For 10 crystals of space group Cm, the table lists transverse speed of sound, estimated Vickers hardness and longitudinal speed of sound. These are calculated values, obtained with PET-OMat-S in UPET. The mean atomic mass follows from the formula alone and needs no calculation of this kind.

| crystal | transverse speed of sound (km/s) | estimated Vickers hardness (GPa) | longitudinal speed of sound (km/s) | mean atomic mass (u) |
|---|---|---|---|---|
| B5P4N | 6.68 | 20.49 | 10.8 | 19.20 |
| Al6PN5 | 5.43 | 13.60 | 9.5 | 21.91 |
| Si5GeSnC5 | 5.22 | 17.33 | 8.6 | 32.65 |
| Si8Ge2SnC | 3.85 | 7.76 | 6.6 | 41.72 |
| Si8GeSn3 | 2.83 | 4.22 | 5.1 | 54.45 |
| Al3Sb2As | 2.79 | 4.67 | 4.9 | 66.56 |
| AlGa3InAs4P | 2.77 | 5.42 | 4.8 | 68.16 |
| Ga5InAs5P | 2.69 | 5.40 | 4.6 | 72.42 |
| GaInAsN | 2.55 | 5.71 | 4.7 | 68.37 |
| In5Sb2AsP2 | 2.19 | 3.73 | 3.9 | 95.45 |

In most cases a higher estimated Vickers hardness goes with a lower mean atomic mass, although there are exceptions. GaInAsN goes against this: its estimated Vickers hardness is higher than that of Si8GeSn3 (5.71 GPa against 4.22 GPa), yet its mean atomic mass is higher (68.37 u against 54.45 u).